Substitution energy and distance to the site's neighbours of point defects in crystals that contain oxygen

Below are substitution energy and distance to the site's neighbours of 15 point defects in crystals that contain oxygen. All values were calculated with PBEsol using the unnamed code.

```
crystal    crystal structure                             defect  substitution energy (eV)  mean distance to neighbours (Å)
TiSiO4                    C2         Zr-doped, cell of 36 atoms                      -0.4                             1.95
Al4Bi2O9                Pbam         Ge-doped, cell of 30 atoms                       0.6                             1.95
MgSnO3                   R-3         In-doped, cell of 40 atoms                       2.6                             2.17
Nb2O5                   C2/c         Zr-doped, cell of 28 atoms                       0.5                             2.09
V2O5                    Pmmn         Ta-doped, cell of 28 atoms                      -1.4                             1.94
SiGe3O8                   C2          B-doped, cell of 48 atoms                       4.0                             1.46
Ba2LaTaO6                R-3         Ti-doped, cell of 40 atoms                       2.4                             1.97
SrSc2O4                 Cmcm         La-doped, cell of 42 atoms                      -0.4                             2.45
TiO2                    Pnma         Er-doped, cell of 24 atoms                       2.2                             2.09
AlAgO2                  R-3m         Hg-doped, cell of 28 atoms                       9.0                             2.24
Zr2HfTiO8                 P2          F-doped, cell of 48 atoms                       0.4                             2.22
LaCoO3                  R-3c         Ni-doped, cell of 40 atoms                       0.4                             1.94
ZnMoO4                     –  Li-doped, sheet, cell of 36 atoms                       0.6                             2.02
Sr6TaO8                Fm-3m         Na-doped, cell of 30 atoms                       0.2                             2.59
SrSiO3      cubic perovskite         Ba-doped, cell of 40 atoms                       1.2                             2.64
```

The substitution energy and the distance to the site's neighbours do not follow each other in any clear way here. Hg-doped AlAgO2 has the highest substitution energy in the table, 9.0 eV, and Ta-doped V2O5 the lowest, -1.4 eV. The defects carry no charge. Each energy assumes atoms are exchanged with the pure elements.